For 10 crystals of space group R3m that contain selenium, the minimum optical phonon frequency and longitudinal speed of sound were calculated with Stillinger-Weber, using LAMMPS. The results are given in the following table.

| crystal | min. optical phonon at Γ (cm⁻¹) | longitudinal speed of sound (km/s) |
|---|---|---|
| ZnHg7Te5Se3 | 15 | 2.95 |
| Hg7Se3S4 | 21 | 3.35 |
| Cd4HgTe4Se | 28 | 3.37 |
| Zn3Hg2Se4S | 31 | 3.90 |
| Zn5Te4Se | 36 | 4.09 |
| Zn4HgSe2S3 | 39 | 4.60 |
| Zn5TeSe4 | 40 | 4.68 |
| Zn5SeS4 | 47 | 5.24 |
| Zn3CdSe2S2 | 55 | 4.90 |
| ZnHgSe2 | 56 | 3.57 |

On the whole, the minimum optical phonon frequency increased with the longitudinal speed of sound, so that crystals with a higher longitudinal speed of sound mostly had a higher minimum optical phonon frequency. An exception to this tendency was Zn4HgSe2S3: its longitudinal speed of sound was higher than that of ZnHgSe2 (4.60 km/s against 3.57 km/s), yet its minimum optical phonon frequency was lower (39 cm⁻¹ against 56 cm⁻¹). Among the crystals in the table, 6 contain mercury. Their mean minimum optical phonon frequency was 32 cm⁻¹, while that of the others was 44 cm⁻¹.